Selected point defects in crystals that contain sodium and their calculated gap between filled and empty levels and defect formation energy

This table gives calculated values of the gap between filled and empty levels and defect formation energy for 8 point defects in crystals that contain sodium. The calculations used PBE and were carried out in VASP.

```
crystal	crystal structure	defect	gap between filled and empty levels (eV)	defect formation energy (eV)
NaLiNb2O6	R3	Li-on-Na antisite, cell of 40 atoms	3.29	-0.25
NaCuO	I4/mmm	Na vacancy, cell of 35 atoms	0.00	2.41
RbNaH2O2	Pm	Na-on-Rb antisite, cell of 48 atoms	2.55	0.07
NaMnO2	P2/c	Mn vacancy, cell of 31 atoms	0.00	3.86
NaBr	rock salt	O interstitial, cell of 33 atoms	2.85	0.91
NaBiTeSe	R3m	Na vacancy, cell of 27 atoms	0.00	2.51
NaLiCr2O4	P-1	H interstitial, cell of 33 atoms	0.07	2.33
NaSrIn3P4	P-43m	In vacancy, cell of 35 atoms	0.00	3.11
```

A higher defect formation energy is, for the most part, accompanied by a smaller gap between filled and empty levels. A counterexample is provided by the O interstitial in NaBr and the Na-on-Rb antisite in RbNaH2O2. With a defect formation energy of 0.91 eV, the O interstitial in NaBr exceeds the 0.07 eV of the Na-on-Rb antisite in RbNaH2O2 in this respect, yet its gap between filled and empty levels is larger: 2.85 eV, as opposed to 2.55 eV for the Na-on-Rb antisite in RbNaH2O2. Energies are given for neutral defects, with the pure elements serving as the reference for atoms added or removed.